The following table covers 8 crystals that contain aluminium. The estimated Vickers hardness, maximum zone-centre phonon frequency without LO shift and Debye temperature given there were calculated in UPET 0.3.1 with PET-OMAD-S.

```
crystal        structure  estimated Vickers hardness (GPa)  max. phonon at Γ, no LO shift (cm⁻¹)  elastic Debye temperature (K)
Al4Sb3As           I-42m                                 5                                   343                         298.37
Al2GaIn3As3P3         Cm                                 5                                   409                         307.68
AlB2As3            I-4m2                                 9                                   657                         477.40
Al5AsP4            I-4m2                                 6                                   466                         474.63
Al2Ga2InAs5          R3m                                 5                                   359                         301.94
AlIn7N8               Pm                                 8                                   661                         391.88
AlBSb2               R3m                                 5                                   541                         311.77
Al4AsP3             P3m1                                 6                                   443                         456.37
```

There is a general tendency for the maximum zone-centre phonon frequency without LO shift to be higher where the estimated Vickers hardness is higher. An exception can be seen in Al4AsP3, whose estimated Vickers hardness (6 GPa) is higher than that of AlBSb2 (5 GPa), while its maximum zone-centre phonon frequency without LO shift (443 cm⁻¹) is lower than that of AlBSb2 (541 cm⁻¹). In the table, AlIn7N8 has the highest maximum zone-centre phonon frequency without LO shift and Al4Sb3As the lowest maximum zone-centre phonon frequency without LO shift, with values of 661 cm⁻¹ and 343 cm⁻¹ respectively.